### The calculated formation energy and mean nearest-neighbour distance of a set of crystals of space group P2_1/m

The table below lists the formation energy and mean nearest-neighbour distance of 13 crystals of space group P2_1/m, all calculated with vdW-DF-cx in SIESTA 5.4.2.

| crystal | formation energy (eV/atom) | mean nearest-neighbour distance (Å) |
|---|---|---|
| TaNbO5 | -2.90 | 1.889 |
| Na2NiO2 | -1.27 | 2.062 |
| MoO3 | -2.01 | 1.779 |
| NiPtGe2 | -0.34 | 2.415 |
| MgSnO2 | -1.92 | 2.067 |
| NiPdGe2 | -0.33 | 2.413 |
| NiIrGe2 | -0.26 | 2.426 |
| Na5InSe4 | -1.06 | 2.781 |
| Na5InS4 | -1.22 | 2.659 |
| TaVO5 | -2.73 | 1.799 |
| Sn3S2 | -0.34 | 2.725 |
| CdSnO2 | -1.18 | 2.154 |
| Ge2SeS | -0.36 | 2.527 |

On the whole, crystals with a higher formation energy also have a larger mean nearest-neighbour distance, though the rule is not strict. The trend is not without exceptions. The formation energy of NiPdGe2 is higher than that of Na5InSe4, -0.33 eV/atom compared with -1.06 eV/atom, but the mean nearest-neighbour distance of NiPdGe2 is smaller: 2.413 Å against 2.781 Å.

Another pair that goes against the trend is NiPtGe2 and Na5InS4. Although NiPtGe2 has a higher formation energy (-0.34 eV/atom, against -1.22 eV/atom for Na5InS4), its mean nearest-neighbour distance is smaller: 2.415 Å as opposed to 2.659 Å. The 6 crystals that contain oxygen have a mean formation energy of -2.00 eV/atom, against -0.56 eV/atom for the rest. No crystal in the table has a formation energy above that of NiIrGe2, which comes to -0.26 eV/atom, and none falls below that of TaNbO5, at -2.90 eV/atom.